## Calculated change in volume per atom and distance to the site's neighbours for point defects in crystals that contain tin

This entry records change in volume per atom and distance to the site's neighbours of 12 point defects in crystals that contain tin. The values were calculated with PET-OMat-S, using UPET.

| crystal | crystal structure | defect | change in volume (%) | mean distance to neighbours (Å) |
|---|---|---|---|---|
| Sn | diamond | 3.12% Fe | -2.0 | 2.5999 |
| Si2Sn | P3m1 | Al-doped, cell of 48 atoms | 0.6 | 2.5093 |
| Zr5Sn2C3 | R-3m | B-doped, cell of 30 atoms | 0.8 | 2.3832 |
| In3Au4Sn | Pmm2 | 12.5% Ag | 0.2 | 2.9732 |
| ZnSnO3 | R-3 | Se-doped, cell of 40 atoms | 2.1 | 2.5005 |
| Cu3AuSn4 | P-3m1 | Mn-doped, cell of 32 atoms | -0.2 | 2.7153 |
| Ge7Sn | P3m1 | In-doped, cell of 32 atoms | -0.3 | 2.6160 |
| Sn2SeS3 | Imm2 | 12.5% Al | -2.1 | 2.5019 |
| Ga5GeSn2 | P3m1 | 20% As | 0.6 | 2.8760 |
| ZnSnAs2 | R3m | C-doped, cell of 28 atoms | -4.1 | 2.0537 |
| SiGe2Sn | P3m1 | Al-doped, cell of 32 atoms | -1.5 | 2.4806 |
| Ge3Sn2 | Cm | 25% In | -0.6 | 2.8152 |

Of the crystals listed, In3Au4Sn with 12.5% Ag had the largest distance to the site's neighbours, 2.9732 Å, and C-doped ZnSnAs2 the smallest distance to the site's neighbours, 2.0537 Å. Sorting by change in volume per atom gave no clear order in distance to the site's neighbours.